### Results for point defects in crystals that contain magnesium: maximum gap near the Fermi level and distance to the site's neighbours

The following table holds calculated maximum gap near the Fermi level and distance to the site's neighbours for 9 point defects in crystals that contain magnesium. The calculations used r2SCAN and were run in the unnamed plane-wave code.

| crystal | crystal structure | defect | max. gap near the Fermi level (eV) | mean distance to neighbours (Å) |
|---|---|---|---|---|
| MgMn2O8 | – | Re-doped, sheet, cell of 33 atoms | 2.21 | 1.7247 |
| MgInAg2F7 | Imma | Hg-doped, cell of 44 atoms | 1.75 | 2.3205 |
| Mg2SiSnO6 | R3 | Ti-doped, cell of 40 atoms | 4.04 | 1.9785 |
| MgS | rock salt | Sb-doped, cell of 54 atoms | 2.06 | 2.7713 |
| Mg5Zn2O7 | C2/m | Al-doped, cell of 42 atoms | 3.72 | 1.9714 |
| MgPSe3 | – | Te-doped, sheet, cell of 40 atoms | 2.36 | 2.4182 |
| Mg3Zn2O5 | I4/mmm | Cd-doped, cell of 50 atoms | 2.72 | 2.2462 |
| MgSe | zinc blende | Ca-doped, cell of 54 atoms | 3.31 | 2.7756 |
| MgZnO2 | Cm | Cu-doped, cell of 32 atoms | 0.85 | 1.9849 |

In this table, the maximum gap near the Fermi level and the distance to the site's neighbours are not related in any clear way. The maximum gap near the Fermi level ranges from 0.85 eV for Cu-doped MgZnO2 to 4.04 eV for Ti-doped Mg2SiSnO6.